# Table of longitudinal speed of sound, elastic constant C11, elastic constant C44 and Poisson's ratio for crystals that contain scandium

The table below lists the longitudinal speed of sound, elastic constant C11, elastic constant C44 and Poisson's ratio of 6 crystals that contain scandium, all calculated with AM05 in SIESTA.

```
crystal    structure  longitudinal speed of sound (km/s)  C11 (GPa)  C44 (GPa)  Poisson's ratio
Sc2GaInO6        R-3                                6.71     274.49         52             0.30
ScAg       CsCl type                                4.65     119.68         54             0.33
ScGaN2          R-3m                                7.97     422.15         90             0.27
Ba2ScTaO6     P4/mmm                                6.46     333.01         95             0.23
ScAlN2          R-3m                               10.29     471.03        152             0.21
ScN        rock salt                                9.91     421.98        170             0.18
```

As a rough guide, the crystals whose elastic constant C11 is higher are mostly also the ones whose longitudinal speed of sound is higher. The tendency does not hold for ScGaN2 and ScN. Although ScGaN2 has a higher elastic constant C11 (422.15 GPa against 421.98 GPa), its longitudinal speed of sound (7.97 km/s) is lower than that of ScN (9.91 km/s). The elastic constant C11 is highest for ScAlN2 (471.03 GPa) and lowest for ScAg (119.68 GPa). If you separate out the 3 crystals that contain nitrogen, their mean elastic constant C11 is 438.39 GPa, compared with 242.39 GPa for the rest.